**Overview of maximum atomic spin moment and gap between filled and empty levels in point defects in crystals that contain lithium**

Quantum ESPRESSO calculations at the LDA level provide the maximum atomic spin moment and gap between filled and empty levels listed here for 9 point defects in crystals that contain lithium. PBEsol was used beforehand to relax the crystal structures.

\begin{tabular}{lrrrr}
\hline
crystal & crystal structure & defect & max. spin moment of an atom (μB) & gap between filled and empty levels (eV) \\
\hline
LiNbO3 & R3c & Nb vacancy, cell of 39 atoms & 0.811 & 0.000 \\
Li4PH & I4\_1/a & C-doped, cell of 24 atoms & 0.427 & 0.000 \\
Li3CrO4 & Pmn2\_1 & 6.25\% F & 1.335 & 0.000 \\
Li2AlGaO4 & C2/m & Al vacancy, cell of 31 atoms & 0.350 & 0.000 \\
Na2LiN3O6 & Imm2 & Na vacancy, cell of 23 atoms & 0.137 & 0.215 \\
Li3BS3 & Pnma & Ge-doped, cell of 28 atoms & 0.156 & 0.236 \\
Li2SiO3 & Cmc2\_1 & Si vacancy, cell of 35 atoms & 0.516 & 0.393 \\
Li2AlFeO4 & Pmn2\_1 & S-doped, cell of 32 atoms & 3.550 & 0.695 \\
LiNO3 & R-3c & N vacancy, cell of 39 atoms & 0.277 & 0.884 \\
\hline
\end{tabular}

In these data, gap between filled and empty levels and maximum atomic spin moment do not appear to be related in any clear way.